## Computed bulk modulus and minimum optical phonon frequency of crystals that contain carbon

The table lists bulk modulus and minimum optical phonon frequency for 15 crystals that contain carbon, all calculated with SevenNet-l3i5 in SevenNet 0.13.0.

```
crystal      structure  bulk modulus (GPa)  min. optical phonon at Γ (cm⁻¹)
Ta4VC5            R-3m                 319                             77.4
NbMoCN            P3m1                 299                             47.1
Ti4VCN4            R3m                 279                            110.8
Mo3SiC2       P6_3/mmc                 232                             42.3
Ti3Mo3Si2C4       P3m1                 214                             49.9
NbVC              P3m1                 212                            194.2
Ta5Al2C3          R-3m                 194                             39.5
Mn6GaAuC2       P4/mmm                 172                            −35.2
Ti3V3Al2C4       P-3m1                 150                             49.6
Ga4CO4          Cmc2_1                 104                             88.4
Al2SnC2          P-3m1                  98                           −148.5
Zr3C            P6_322                  87                             89.0
GeSn2C              Cm                  71                             48.2
In4CO4          Cmc2_1                  68                             48.5
Ba2Sc2As2C       P-6m2                  54                             43.4
```

The highest bulk modulus was found for Ta4VC5, at 319 GPa. The lowest bulk modulus was that of Ba2Sc2As2C, at 54 GPa. In this set, minimum optical phonon frequency and bulk modulus appeared unrelated. The 3 crystals that contain molybdenum had a mean bulk modulus of 248 GPa, the others one of 151 GPa. The phonon frequencies in the table were recorded with imaginary modes given as negative values. A negative value therefore indicated that the structure was unstable in this form.